The table gives the transverse speed of sound, volume per atom, Poisson's ratio and bulk modulus of 10 crystals that contain molybdenum, all of which I computed at the PET-OMat-S level using UPET.

| crystal | transverse speed of sound (km/s) | volume per atom (Å³) | Poisson's ratio | bulk modulus (GPa) |
|---|---|---|---|---|
| Ba3MoO6 (C2/m) | 1.8 | 17.5 | 0.399 | 89 |
| MgZnMo2O8 (P2) | 2.7 | 11.3 | 0.367 | 126 |
| Mn5Mo3 (P4/mmm) | 2.6 | 13.0 | 0.342 | 167 |
| HfTiV2Mo8 (Pmm2) | 2.3 | 16.9 | 0.386 | 190 |
| WMoSi4 (P2_1/m) | 4.5 | 13.6 | 0.194 | 209 |
| HfWMoC2 (R3m) | 3.1 | 12.7 | 0.273 | 229 |
| Ti2MoN3 (Immm) | 4.1 | 9.8 | 0.324 | 278 |
| Ta2MoC3 (C2/m) | 3.8 | 11.0 | 0.259 | 316 |
| Nb3MoN4 (P-6m2) | 4.5 | 10.9 | 0.279 | 322 |
| Ta2W3MoC6 (Cm) | 3.9 | 10.8 | 0.238 | 336 |

In general, the transverse speed of sound is lower where the Poisson's ratio is higher, although the trend is not strict. An exception: Nb3MoN4 has a higher Poisson's ratio than Ta2W3MoC6 (0.279 against 0.238), yet its transverse speed of sound of 4.5 km/s is higher than the 3.9 km/s of Ta2W3MoC6.